This table gives effective electron mass and minimum direct gap for 10 crystals of 5 elements. Calculations done in VASP at the revTPSS level. Structures were relaxed beforehand with a different method, r2SCAN. Mean atomic mass is not a calculated result. It follows from the formula.

```
crystal,structure,electron mass (mₑ),mean atomic mass (u),minimum direct gap (eV)
YNbSiGeO8,I-4m2,2.386,34.2,3.1
NbAlSiGeO8,I-4m2,1.685,29.0,3.8
BaScNbSnO6,R3m,0.928,49.0,2.3
BaSrScNbO6,R3,0.672,45.9,3.0
KCaCO3F,P-6m2,0.604,22.6,4.8
SrCaZrHfO6,F-43m,0.492,49.3,3.6
SrCaHfSnO6,F-43m,0.345,52.1,4.0
SrCaHfPbO6,F-43m,0.313,60.9,2.8
Mg4Hg2Te4SeS,C2,0.143,93.3,1.1
Zn4Hg2Te4SeS,C2,0.053,107.0,0.4
```

KCaCO3F has the largest minimum direct gap in the table, 4.8 eV. Zn4Hg2Te4SeS has the smallest, 0.4 eV. Minimum direct gap and mean atomic mass tend to move in opposite directions here. There are exceptions. SrCaHfSnO6 and YNbSiGeO8 go against this. Minimum direct gap: 4.0 eV for SrCaHfSnO6, 3.1 eV for YNbSiGeO8. Mean atomic mass: 52.1 u for SrCaHfSnO6, 34.2 u for YNbSiGeO8. So SrCaHfSnO6 has the larger minimum direct gap but the higher mean atomic mass. The 4 crystals that contain calcium average 3.8 eV in minimum direct gap. The others average 2.3 eV.